Using GPAW at the WC level, we obtained the effective electron mass and minimum direct gap of 8 crystals that contain oxygen, as listed below. Prior to these calculations, all structures were relaxed with PBE. Mean atomic masses were taken from the formulas and are not results of the calculations.

```
crystal              electron mass (mₑ)  minimum direct gap (eV)  mean atomic mass (u)
SiO2 (P3_121)                       0.5                      6.0                  20.0
Na2Si2O5 (Ccc2)                     0.5                      4.5                  20.2
AlGa3O6 (Cm)                        0.3                      2.4                  33.2
Ag2Si2O5 (P2)                       0.6                      1.5                  39.1
Sc2GaInCd2O8 (C2/m)                 0.2                      1.8                  44.8
LiTaNbAgO6 (C2)                     1.1                      2.6                  48.5
HfIn2GeO7 (Cm)                      0.4                      2.3                  53.9
NaLiIr2O4 (P2/m)                    1.2                      1.4                  59.8
```

Of all entries, SiO2 has the largest minimum direct gap (6.0 eV) and NaLiIr2O4 the smallest (1.4 eV). Crystals with a higher mean atomic mass tend to have a smaller minimum direct gap.

Exceptions do occur. LiTaNbAgO6 has a higher mean atomic mass than Ag2Si2O5 (48.5 u against 39.1 u), yet its minimum direct gap is larger (2.6 eV against 1.5 eV). Separating the 3 crystals that contain silicon from the rest gives mean minimum direct gaps of 4.0 eV and 2.1 eV, respectively.